Calculated values of elastic constant C11, volume per atom and formation energy for 15 crystals of space group R3m that contain oxygen follow. Method: SevenNet-l3i5. Program: SevenNet.

```json
[
  {"crystal": "SrTiO3", "C11 (GPa)": 248.63, "volume per atom (Å³)": 12.37, "formation energy (eV/atom)": -3.145},
  {"crystal": "Sc2ZnO4", "C11 (GPa)": 243.77, "volume per atom (Å³)": 12.61, "formation energy (eV/atom)": -2.851},
  {"crystal": "ScGaCuO4", "C11 (GPa)": 237.91, "volume per atom (Å³)": 11.61, "formation energy (eV/atom)": -2.007},
  {"crystal": "MgScGa3CdO8", "C11 (GPa)": 237.08, "volume per atom (Å³)": 11.77, "formation energy (eV/atom)": -2.147},
  {"crystal": "BaSrTi2O6", "C11 (GPa)": 232.73, "volume per atom (Å³)": 12.95, "formation energy (eV/atom)": -3.111},
  {"crystal": "HfSnPb2O6", "C11 (GPa)": 221.96, "volume per atom (Å³)": 14.48, "formation energy (eV/atom)": -1.984},
  {"crystal": "Zn3Ga2O6", "C11 (GPa)": 217.71, "volume per atom (Å³)": 11.57, "formation energy (eV/atom)": -1.595},
  {"crystal": "MgGaInO4", "C11 (GPa)": 215.78, "volume per atom (Å³)": 12.07, "formation energy (eV/atom)": -2.007},
  {"crystal": "ZrSnPb2O6", "C11 (GPa)": 209.72, "volume per atom (Å³)": 14.82, "formation energy (eV/atom)": -1.916},
  {"crystal": "HfTiPb2O6", "C11 (GPa)": 207.86, "volume per atom (Å³)": 13.66, "formation energy (eV/atom)": -2.432},
  {"crystal": "Zn3Cu2O5", "C11 (GPa)": 174.48, "volume per atom (Å³)": 12.13, "formation energy (eV/atom)": -1.006},
  {"crystal": "Mg2Zn2CdO5", "C11 (GPa)": 171.95, "volume per atom (Å³)": 13.21, "formation energy (eV/atom)": -1.787},
  {"crystal": "CaZnO2", "C11 (GPa)": 128.73, "volume per atom (Å³)": 15.13, "formation energy (eV/atom)": -2.034},
  {"crystal": "HgSiSnO", "C11 (GPa)": 66.50, "volume per atom (Å³)": 23.87, "formation energy (eV/atom)": -0.121},
  {"crystal": "HgGeSnO", "C11 (GPa)": 55.05, "volume per atom (Å³)": 24.60, "formation energy (eV/atom)": -0.194}
]
```

SrTiO3 sits at the bottom in formation energy with -3.145 eV/atom. HgSiSnO sits at the top with -0.121 eV/atom. In most cases, the formation energy is lower where the elastic constant C11 is higher. Zn3Ga2O6 has a higher elastic constant C11 than CaZnO2 (217.71 GPa against 128.73 GPa). Its formation energy is nevertheless higher: -1.595 eV/atom against -2.034 eV/atom. Averaged over the 3 crystals that contain titanium, the formation energy is -2.896 eV/atom. Averaged over the others, it is -1.637 eV/atom.